Calculated Fermi velocity, volume per atom, c-axis Drude plasma energy and density of states near the Fermi level for crystals of space group P-6m2

The following 11 crystals of space group P-6m2 were calculated with r2SCAN in the unnamed plane-wave code. The table gives their Fermi velocity, volume per atom, c-axis Drude plasma energy and density of states near the Fermi level.

```json
[
  {"crystal": "VRuGe", "mean Fermi velocity (×10⁵ m/s)": 4.3, "volume per atom (Å³)": 14.0, "c-axis Drude plasma energy (eV)": 6.2, "DOS within 0.2 eV of the Fermi level (states/eV per atom)": 0.7},
  {"crystal": "InCuPd2", "mean Fermi velocity (×10⁵ m/s)": 7.0, "volume per atom (Å³)": 16.0, "c-axis Drude plasma energy (eV)": 5.9, "DOS within 0.2 eV of the Fermi level (states/eV per atom)": 0.4},
  {"crystal": "VRuN2", "mean Fermi velocity (×10⁵ m/s)": 3.3, "volume per atom (Å³)": 9.2, "c-axis Drude plasma energy (eV)": 5.5, "DOS within 0.2 eV of the Fermi level (states/eV per atom)": 0.7},
  {"crystal": "Mo2PN", "mean Fermi velocity (×10⁵ m/s)": 4.2, "volume per atom (Å³)": 12.1, "c-axis Drude plasma energy (eV)": 6.1, "DOS within 0.2 eV of the Fermi level (states/eV per atom)": 0.6},
  {"crystal": "InAu2Sb", "mean Fermi velocity (×10⁵ m/s)": 9.7, "volume per atom (Å³)": 22.9, "c-axis Drude plasma energy (eV)": 5.7, "DOS within 0.2 eV of the Fermi level (states/eV per atom)": 0.3},
  {"crystal": "ZrNbN2", "mean Fermi velocity (×10⁵ m/s)": 4.3, "volume per atom (Å³)": 11.3, "c-axis Drude plasma energy (eV)": 5.3, "DOS within 0.2 eV of the Fermi level (states/eV per atom)": 0.4},
  {"crystal": "NbRuN2", "mean Fermi velocity (×10⁵ m/s)": 2.5, "volume per atom (Å³)": 10.5, "c-axis Drude plasma energy (eV)": 5.0, "DOS within 0.2 eV of the Fermi level (states/eV per atom)": 1.0},
  {"crystal": "Cu3Pt", "mean Fermi velocity (×10⁵ m/s)": 8.8, "volume per atom (Å³)": 12.7, "c-axis Drude plasma energy (eV)": 6.3, "DOS within 0.2 eV of the Fermi level (states/eV per atom)": 0.3},
  {"crystal": "InCuAg2", "mean Fermi velocity (×10⁵ m/s)": 11.1, "volume per atom (Å³)": 17.5, "c-axis Drude plasma energy (eV)": 8.1, "DOS within 0.2 eV of the Fermi level (states/eV per atom)": 0.3},
  {"crystal": "BaAlGe", "mean Fermi velocity (×10⁵ m/s)": 4.9, "volume per atom (Å³)": 28.5, "c-axis Drude plasma energy (eV)": 2.4, "DOS within 0.2 eV of the Fermi level (states/eV per atom)": 0.5},
  {"crystal": "Mo2SiP", "mean Fermi velocity (×10⁵ m/s)": 4.5, "volume per atom (Å³)": 14.6, "c-axis Drude plasma energy (eV)": 4.3, "DOS within 0.2 eV of the Fermi level (states/eV per atom)": 0.4}
]
```

At 11.1 ×10⁵ m/s, the Fermi velocity of InCuAg2 is the highest in the set. The Fermi velocity of NbRuN2, 2.5 ×10⁵ m/s, is the lowest. Ranked by density of states near the Fermi level, the crystals largely fall in the reverse order in Fermi velocity, but the match is not exact. Compare BaAlGe and ZrNbN2: the density of states near the Fermi level is 0.5 states/eV per atom for BaAlGe and 0.4 states/eV per atom for ZrNbN2, so BaAlGe has the higher density of states near the Fermi level. Its Fermi velocity is nevertheless higher, at 4.9 ×10⁵ m/s against 4.3 ×10⁵ m/s.